Calculated with r2SCAN in VASP, the Fermi velocity, volume per atom and density of states near the Fermi level of 15 crystals with the Heusler structure are collected in the table below.

| crystal | mean Fermi velocity (×10⁵ m/s) | volume per atom (Å³) | DOS within 0.2 eV of the Fermi level (states/eV per atom) |
|---|---|---|---|
| TiZnNi2 | 3.79 | 12.3 | 0.7 |
| MgCdAg2 | 14.29 | 18.3 | 0.3 |
| MgIr2Si | 3.59 | 13.4 | 0.3 |
| FeCo2Pb | 9.57 | 14.0 | 0.2 |
| Co2CuSn | 3.15 | 12.7 | 0.7 |
| Cu2AgSn | 13.02 | 15.7 | 0.2 |
| TaFe2W | 2.79 | 14.0 | 0.8 |
| Cu2AuSn | 11.82 | 15.7 | 0.2 |
| AlGaCo2 | 2.85 | 11.3 | 0.5 |
| LiGa2Rh | 8.98 | 13.6 | 0.3 |
| MgAg2Au | 12.97 | 17.5 | 0.3 |
| Ti2NiIr | 3.22 | 14.2 | 0.9 |
| ScNi2Sn | 3.91 | 15.0 | 0.6 |
| TiGaNi2 | 3.07 | 12.4 | 0.8 |
| TiAlCu2 | 5.16 | 13.4 | 0.4 |

Density of states near the Fermi level and Fermi velocity tend to move in opposite directions here, with some exceptions. Compare MgCdAg2 with FeCo2Pb. The density of states near the Fermi level of MgCdAg2 is higher (0.3 states/eV per atom against 0.2 states/eV per atom), yet its Fermi velocity (14.29 ×10⁵ m/s) is higher than that of FeCo2Pb (9.57 ×10⁵ m/s). Likewise, Ti2NiIr shows a higher density of states near the Fermi level than AlGaCo2 (0.9 states/eV per atom vs. 0.5 states/eV per atom), while its Fermi velocity is higher (3.22 ×10⁵ m/s vs. 2.85 ×10⁵ m/s). At the top of the Fermi velocity range sits MgCdAg2 with 14.29 ×10⁵ m/s. At the bottom is TaFe2W with 2.79 ×10⁵ m/s.